# Calculated formation energy, band gap and lattice parameter a for crystals with the half-Heusler structure

We report the formation energy, band gap and lattice parameter a of 18 crystals with the half-Heusler structure. Each value was calculated with WC, as implemented in SIESTA 5.4.2.

```json
[
  {"crystal": "ScAuSn", "formation energy (eV/atom)": -0.779, "band gap (eV)": 0.16, "a (Å)": 6.44},
  {"crystal": "ZrCoBi", "formation energy (eV/atom)": -0.397, "band gap (eV)": 1.03, "a (Å)": 6.15},
  {"crystal": "HfRuTe", "formation energy (eV/atom)": -0.576, "band gap (eV)": 0.27, "a (Å)": 6.26},
  {"crystal": "LiZnP", "formation energy (eV/atom)": -0.498, "band gap (eV)": 1.24, "a (Å)": 5.71},
  {"crystal": "KLiO", "formation energy (eV/atom)": -1.208, "band gap (eV)": 2.44, "a (Å)": 5.78},
  {"crystal": "TiCoBi", "formation energy (eV/atom)": -0.243, "band gap (eV)": 0.98, "a (Å)": 5.97},
  {"crystal": "TaFeSb", "formation energy (eV/atom)": -0.263, "band gap (eV)": 0.84, "a (Å)": 5.91},
  {"crystal": "LuAuSn", "formation energy (eV/atom)": -0.811, "band gap (eV)": 0.00, "a (Å)": 6.57},
  {"crystal": "KNaO", "formation energy (eV/atom)": -1.190, "band gap (eV)": 1.84, "a (Å)": 6.01},
  {"crystal": "TiRuTe", "formation energy (eV/atom)": -0.518, "band gap (eV)": 0.76, "a (Å)": 6.12},
  {"crystal": "MgAuSn", "formation energy (eV/atom)": -0.434, "band gap (eV)": 0.00, "a (Å)": 6.45},
  {"crystal": "AlGaAu", "formation energy (eV/atom)": -0.306, "band gap (eV)": 0.00, "a (Å)": 6.07},
  {"crystal": "NbFeSb", "formation energy (eV/atom)": -0.322, "band gap (eV)": 0.51, "a (Å)": 5.92},
  {"crystal": "NiPtSi", "formation energy (eV/atom)": -0.567, "band gap (eV)": 0.00, "a (Å)": 5.50},
  {"crystal": "VFeSb", "formation energy (eV/atom)": -0.168, "band gap (eV)": 0.32, "a (Å)": 5.75},
  {"crystal": "ZrRuTe", "formation energy (eV/atom)": -0.675, "band gap (eV)": 1.04, "a (Å)": 6.29},
  {"crystal": "NaAgO", "formation energy (eV/atom)": -0.571, "band gap (eV)": 0.00, "a (Å)": 5.60},
  {"crystal": "HfCoBi", "formation energy (eV/atom)": -0.316, "band gap (eV)": 1.07, "a (Å)": 6.12}
]
```

The lattice parameter a is largest for LuAuSn (6.57 Å) and smallest for NiPtSi (5.50 Å). Ordering the crystals by lattice parameter a does not produce a recognizable trend in the formation energy.